## Calculated formation energy and elastic constant C11 of crystals that contain carbon

For 7 crystals that contain carbon, the formation energy and elastic constant C11 were calculated with LDA using VASP. The results are collected in the following table.

| crystal | structure | formation energy (eV/atom) | C11 (GPa) |
|---|---|---|---|
| SiC | P6_3mc | -0.27 | 508 |
| Nb2Cr2CN | P4mm | -0.72 | 571 |
| GePb2C | P-4m2 | 1.06 | 60 |
| Nb4GeC3 | P-43m | 0.20 | 231 |
| NaMoC3 | cubic perovskite | 1.60 | 387 |
| SiC | zinc blende | -0.27 | 400 |
| VC | rock salt | -0.53 | 742 |

As a rule, the crystals whose formation energy is higher are those whose elastic constant C11 is lower. The tendency is not without exceptions. The tendency does not hold for NaMoC3 and GePb2C: with 1.60 eV/atom the formation energy of NaMoC3 is higher than the 1.06 eV/atom of GePb2C, while the elastic constant C11 of NaMoC3, 387 GPa, is higher than that of GePb2C, 60 GPa. The highest formation energy in the table belongs to NaMoC3 (1.60 eV/atom), the lowest to Nb2Cr2CN (-0.72 eV/atom).